Using MACE with MACE-MPA-0, we calculated the formation energy, elastic constant C11, elastic constant C12 and elastic constant C13 of 11 crystals of space group R3m that contain nitrogen. The table summarises these values.

| crystal | formation energy (eV/atom) | C11 (GPa) | C12 (GPa) | C13 (GPa) |
|---|---|---|---|---|
| In4SbP2N | 0.04 | 85.2 | 43.6 | 48.0 |
| Ga8As4P3N | -0.30 | 129.5 | 48.5 | 41.8 |
| BaHfN2 | -1.01 | 138.3 | 72.1 | 35.5 |
| Al2PN | -0.78 | 174.6 | 76.6 | 67.1 |
| AlIn4N5 | -0.18 | 202.1 | 84.6 | 75.4 |
| Al3Ga2AsN4 | -0.82 | 222.8 | 94.4 | 49.8 |
| YSc2In2N5 | -0.98 | 324.4 | 98.9 | 83.5 |
| Zr4N3 | -1.49 | 329.8 | 106.6 | 113.4 |
| Ti2NbVN4 | -1.38 | 411.7 | 153.5 | 199.6 |
| ZrTi2NbN4 | -1.55 | 432.1 | 173.1 | 205.8 |
| ZrMoCN | -0.75 | 361.8 | 178.0 | 161.8 |

The highest formation energy in the table belongs to In4SbP2N (0.04 eV/atom). The lowest formation energy belongs to ZrTi2NbN4 (-1.55 eV/atom). There is a general tendency for the elastic constant C11 to be lower in crystals whose formation energy is higher. Not every pair follows this. Although ZrMoCN has a higher formation energy than BaHfN2 (-0.75 eV/atom against -1.01 eV/atom), its elastic constant C11 is higher (361.8 GPa against 138.3 GPa). The 3 crystals that contain phosphorus have a mean formation energy of -0.35 eV/atom, while the others have a mean of -1.02 eV/atom.

It is worth remembering that not all crystals considered here are known to be makeable. Calculations of this kind cannot settle that, and some exist only on paper.